Crystals of space group I4/mmm: computed density and mean nearest-neighbour distance

Below you will find density and mean nearest-neighbour distance of 20 crystals of space group I4/mmm. The numbers come from PBE+D3(BJ) calculations run in VASP 6.6.1. Unlike the other columns, mean atomic mass follows from the chemical formula alone.

```
crystal        mean atomic mass (u)  density (g/cm³)  mean nearest-neighbour distance (Å)
CdBi2                           177             10.5                               3.3137
Hf2Te2C                         125              8.4                               2.5139
Hf2Se2C                         105              8.2                               2.4264
Au5HI4                          149              8.1                               2.3008
Au5HCl4                         113              7.9                               2.1951
Sn                              119              7.4                               3.2667
In                              115              7.3                               3.3000
Sr2MgCu2Bi2O8                    58              7.0                               2.1429
Sb2TeS2                          87              5.9                               2.8334
Sr2CaCu2Sb2O8                    48              5.6                               2.1206
NaSn2                            87              5.4                               3.1707
Zn2Sn3S5                         65              5.0                               2.5145
Ca4CI4                           76              4.4                               2.9015
KI3                             105              4.4                               3.2971
CaGe2                            62              4.4                               2.5600
BaS2                             67              4.0                               2.4769
TiF4                             25              3.2                               1.8585
SnCl4                            52              3.2                               2.4226
CaN2                             23              3.0                               1.6168
CaC2                             21              2.3                               1.6902
```

Sorting by mean atomic mass mostly sorts by density as well: crystals with a higher mean atomic mass generally show a higher density. Compare KI3 with Sr2MgCu2Bi2O8: KI3 has the higher mean atomic mass, 105 u against 58 u, and still its density is lower, 4.4 g/cm³ against 7.0 g/cm³.

KI3 has the heavier atoms, yet it is the less dense of the two. The reason is that its atoms take up more room, 39.56 Å³ per atom against 13.84 Å³ for Sr2MgCu2Bi2O8. Of all the crystals listed, CdBi2 has the highest density (10.5 g/cm³) and CaC2 the lowest (2.3 g/cm³). The 5 crystals that contain calcium have a mean density of 3.9 g/cm³, against 6.4 g/cm³ for the rest.